For 10 crystals that contain rhodium, we calculated the volume per atom and basal-plane phonon-limited resistivity at 300 K with r2SCAN as implemented in the unnamed plane-wave code. The mean atomic mass follows from the formula alone and does not come from the calculations.

```
crystal            mean atomic mass (u)  volume per atom (Å³)  basal-plane phonon-limited resistivity at 300 K (μΩ cm)
AlRh2W (P4/mmm)                     104                 13.89                                                        9
Al3PtRhRu (P4mm)                     80                 13.55                                                        9
Al5Rh (I4/mcm)                       40                 16.43                                                       42
NbAl5Rh4 (P4/mmm)                    64                 13.89                                                       11
RhRu3 (P-6m2)                       102                 13.55                                                        8
PtRh3 (I4/mmm)                      126                 14.10                                                        6
Al3Rh2Ru (P4/mmm)                    65                 13.21                                                        5
TiAl2Rh (P4/mmm)                     51                 14.72                                                       20
Al2CuRh (P4/mmm)                     55                 13.09                                                       11
TaAlCoRh (P4mm)                      92                 13.51                                                       20
```

Crystals with a higher basal-plane phonon-limited resistivity at 300 K tend to have a lower mean atomic mass. The tendency does not hold for AlRh2W and Al3Rh2Ru. Although AlRh2W has a higher basal-plane phonon-limited resistivity at 300 K, 9 μΩ cm compared with 5 μΩ cm, its mean atomic mass of 104 u is higher than the 65 u of Al3Rh2Ru. The 3 crystals that contain ruthenium have a mean basal-plane phonon-limited resistivity at 300 K of 7 μΩ cm, compared with 17 μΩ cm for the others.